Shear modulus, minimum optical phonon frequency and volume per atom across a set of crystals of space group Imm2

For 7 crystals of space group Imm2, we collect here the shear modulus, minimum optical phonon frequency and volume per atom as calculated with PBEsol using GPAW.

```
crystal	shear modulus (GPa)	min. optical phonon at Γ (cm⁻¹)	volume per atom (Å³)
TiCrSi2	83.5	165.8	13.17
Si2GeSnC2	68.7	90.8	14.75
AlGa2Sb3	30.6	54.6	28.74
Al3Sb2As	31.9	62.6	26.92
Si3GeSn2	40.6	55.9	24.91
Nb2AsP	108.0	160.0	16.33
MnCd2S3	16.9	50.7	23.26
```

The minimum optical phonon frequency and the shear modulus tend to rise together, with a higher minimum optical phonon frequency generally accompanied by a higher shear modulus. Not every crystal follows this pattern. Compare TiCrSi2 and Nb2AsP, whose minimum optical phonon frequency values are 165.8 cm⁻¹ and 160.0 cm⁻¹, respectively. Although the minimum optical phonon frequency of TiCrSi2 is higher, its shear modulus (83.5 GPa) is lower than that of Nb2AsP (108.0 GPa). Of all entries, TiCrSi2 shows the highest minimum optical phonon frequency, 165.8 cm⁻¹, and MnCd2S3 the lowest, 50.7 cm⁻¹.